Computed density of states near the Fermi level and work function for films with (001) faces

Using GPAW 26.7.0, the density of states near the Fermi level and work function were calculated at the PBE+D3(BJ) level for 8 films with (001) faces, and the values are summarised in the following table. The crystal structures used in these calculations had previously been relaxed with PBEsol.

| crystal | crystal structure | film | DOS within 0.2 eV of the Fermi level (states/eV per atom) | work function (eV) |
|---|---|---|---|---|
| ZnSnSb2(001) | P-4m2 | 18.8 Å | 0.3 | 4.3 |
| Cu2Au(001) | – | 11 Å, Au at the surface | 0.3 | 5.0 |
| ZnBeHg2(001) | P2_1 | 12.6 Å | 0.3 | 4.3 |
| Cu2AuSn(001) | Cmcm | 4.4 Å | 0.5 | 4.3 |
| Li2AgSn2(001) | I4_1/amd | 5.0 Å | 0.6 | 3.4 |
| Sr2AuC(001) | – | 10 Å, Au at the surface | 1.0 | 2.9 |
| Sr4AuHgC2(001) | – | 10 Å, Hg at the surface | 1.1 | 2.8 |
| CsO2(001) | I4/mmm | 17.9 Å | 2.2 | 4.1 |

Values of the work function range from 2.8 eV for Sr4AuHgC2(001) to 5.0 eV for Cu2Au(001). The density of states near the Fermi level broadly decreases as the work function increases across the table. This tendency is not without exceptions. CsO2(001) has a larger work function than Sr2AuC(001) (4.1 eV against 2.9 eV), yet its density of states near the Fermi level is higher (2.2 states/eV per atom against 1.0 states/eV per atom).